# Crystals that contain lanthanum and their band gap and volume per atom

The table below lists the band gap and volume per atom of 13 crystals that contain lanthanum, calculated with revTPSS in VASP. The mean atomic mass is not a result of the calculations but follows directly from the formula.

| crystal | structure | mean atomic mass (u) | band gap (eV) | volume per atom (Å³) |
|---|---|---|---|---|
| LaIr5 | P6/mmm | 183 | 0.000 | 17.52 |
| LaIrGe | I4_1md | 135 | 0.000 | 22.26 |
| LaAlSi | I4_1md | 65 | 0.000 | 22.38 |
| LaSn3 | Cu3Au type | 124 | 0.000 | 26.45 |
| LaYN2 | P4/mmm | 64 | 0.000 | 16.69 |
| LaAs | rock salt | 107 | 0.000 | 29.20 |
| LaBi2ClO4 | P4/mmm | 82 | 1.230 | 17.70 |
| NaLaS2 | R-3m | 57 | 2.594 | 25.49 |
| Sr2LaNbO6 | I4/m | 50 | 3.034 | 15.44 |
| LaLuAl2O6 | P-3m1 | 46 | 3.342 | 12.21 |
| LaCN2Cl | P2_1/m | 43 | 3.410 | 15.94 |
| LaYAl2O6 | Imm2 | 38 | 4.090 | 10.60 |
| LaScO3 | R-3c | 46 | 4.162 | 13.40 |

For volume per atom, the extremes are LaAs with 29.20 Å³ and LaYAl2O6 with 10.60 Å³. Crystals with a larger volume per atom mostly have a smaller band gap. This does not hold for NaLaS2 and LaYN2. The volume per atom of NaLaS2 is larger (25.49 Å³ against 16.69 Å³), while its band gap is larger (2.594 eV against 0.000 eV). Averaged over the 5 crystals that contain oxygen, the volume per atom is 13.87 Å³, compared with 21.99 Å³ for the rest.